I calculated the minimum direct gaps for 7 crystals of space group P4/nmm with HSE06@PBE, using GPAW, and list the results below. All structures used here had first been relaxed with rVV10. Note on the table: the mean atomic mass is taken from the formula and is not a calculated quantity.

| crystal | minimum direct gap (eV) | mean atomic mass (u) |
|---|---|---|
| ZnGeSn2O4 | 1.69 | 54.9 |
| GeSnBr4 | 1.96 | 85.2 |
| MgZnSn2O4 | 2.29 | 48.9 |
| GeSnO2 | 2.68 | 55.8 |
| PbO | 3.30 | 111.6 |
| BaSnBr4 | 3.62 | 95.9 |
| SrSnBr4 | 3.66 | 87.7 |

- I see a general tendency for mean atomic mass and minimum direct gap to increase together.
- The tendency does not hold for PbO and SrSnBr4. Although PbO has the higher mean atomic mass, 111.6 u compared with 87.7 u, its minimum direct gap of 3.30 eV is smaller than the 3.66 eV of SrSnBr4.
- With mean atomic mass values of 54.9 u and 55.8 u, ZnGeSn2O4 and GeSnO2 are almost equal in this respect, yet their minimum direct gap differs clearly: 1.69 eV against 2.68 eV.